Calculated here with PET-MAD-S 1.6 in UPET: formation energy, volume per atom and density of 10 crystals of space group C2/m that contain nitrogen, one row per crystal. The mean atomic mass follows from the formula alone and is not an output of the runs.

```json
[
  {"crystal": "ScAl4InN6", "mean atomic mass (u)": 29, "formation energy (eV/atom)": -1.2251, "volume per atom (Å³)": 9.531, "density (g/cm³)": 5.107},
  {"crystal": "ZrRu3N4", "mean atomic mass (u)": 56, "formation energy (eV/atom)": -0.1277, "volume per atom (Å³)": 10.190, "density (g/cm³)": 9.176},
  {"crystal": "Sc4BN5", "mean atomic mass (u)": 26, "formation energy (eV/atom)": -1.3794, "volume per atom (Å³)": 10.413, "density (g/cm³)": 4.157},
  {"crystal": "TiNbCN", "mean atomic mass (u)": 42, "formation energy (eV/atom)": -1.2719, "volume per atom (Å³)": 10.520, "density (g/cm³)": 6.582},
  {"crystal": "Sc4AlN5", "mean atomic mass (u)": 28, "formation energy (eV/atom)": -2.0210, "volume per atom (Å³)": 10.700, "density (g/cm³)": 4.296},
  {"crystal": "TaNb2N3", "mean atomic mass (u)": 68, "formation energy (eV/atom)": -1.1384, "volume per atom (Å³)": 10.756, "density (g/cm³)": 10.518},
  {"crystal": "Mg2ZnC3N6", "mean atomic mass (u)": 20, "formation energy (eV/atom)": -0.5958, "volume per atom (Å³)": 10.769, "density (g/cm³)": 3.008},
  {"crystal": "Sc5AlN6", "mean atomic mass (u)": 28, "formation energy (eV/atom)": -2.0526, "volume per atom (Å³)": 10.804, "density (g/cm³)": 4.301},
  {"crystal": "Ga2In3N5", "mean atomic mass (u)": 55, "formation energy (eV/atom)": 0.0123, "volume per atom (Å³)": 11.360, "density (g/cm³)": 8.097},
  {"crystal": "La5SbN4", "mean atomic mass (u)": 87, "formation energy (eV/atom)": -1.4836, "volume per atom (Å³)": 22.201, "density (g/cm³)": 6.524}
]
```

The highest density in the table belongs to TaNb2N3 (10.518 g/cm³), the lowest density to Mg2ZnC3N6 (3.008 g/cm³). As a rule, though with exceptions, the mean atomic mass is higher in crystals whose density is higher. An exception is ZrRu3N4 against La5SbN4. Its density is higher (9.176 g/cm³ against 6.524 g/cm³), yet its mean atomic mass is lower (56 u against 87 u). Heavier atoms, lower density: for La5SbN4 this comes from the larger volume per atom, 22.201 Å³ compared with 10.190 Å³ for ZrRu3N4. Averaged over the 4 crystals that contain scandium, the density is 4.465 g/cm³. The remaining crystals average 7.317 g/cm³.